# The elastic constant C12, Poisson's ratio and elastic constant C11 of crystals that contain hafnium

For 8 crystals that contain hafnium we tabulate the elastic constant C12, Poisson's ratio and elastic constant C11. These are computed results, obtained with SevenNet-l3i5+D3(BJ) using SevenNet 0.13.0.

| crystal | structure | C12 (GPa) | Poisson's ratio | C11 (GPa) |
|---|---|---|---|---|
| HfTiS4 | P-3m1 | 31.4 | 0.2062 | 138.34 |
| HfSnSe3S | P3m1 | 37.8 | 0.2803 | 104.47 |
| HfTiPb2O6 | Fm-3m | 107.2 | 0.3072 | 310.23 |
| ZrHfGe2O8 | I-4 | 174.7 | 0.3263 | 382.18 |
| HfRhBi | half-Heusler | 122.1 | 0.3878 | 190.55 |
| HfSn4Se10 | P-3m1 | 33.7 | 0.2802 | 87.80 |
| HfZn4SiO8 | I-4 | 105.4 | 0.3849 | 131.90 |
| HfSe2 | CdI2 type | 30.0 | 0.2604 | 100.30 |

There is a tendency, rather than a strict rule, for a higher elastic constant C12 to accompany a higher Poisson's ratio. The trend does not hold for HfTiS4 and HfSe2. Although the elastic constant C12 of HfTiS4 is higher (31.4 GPa against 30.0 GPa), its Poisson's ratio of 0.2062 is lower than the 0.2604 of HfSe2. The highest Poisson's ratio in the table belongs to HfRhBi, at 0.3878, and the lowest to HfTiS4, at 0.2062. The crystals HfTiPb2O6 and HfZn4SiO8 have nearly the same elastic constant C12 (107.2 GPa and 105.4 GPa) but clearly different Poisson's ratios (0.3072 and 0.3849). Averaged over the 3 crystals that contain oxygen, the Poisson's ratio is 0.3395. For the remaining crystals it is 0.2830.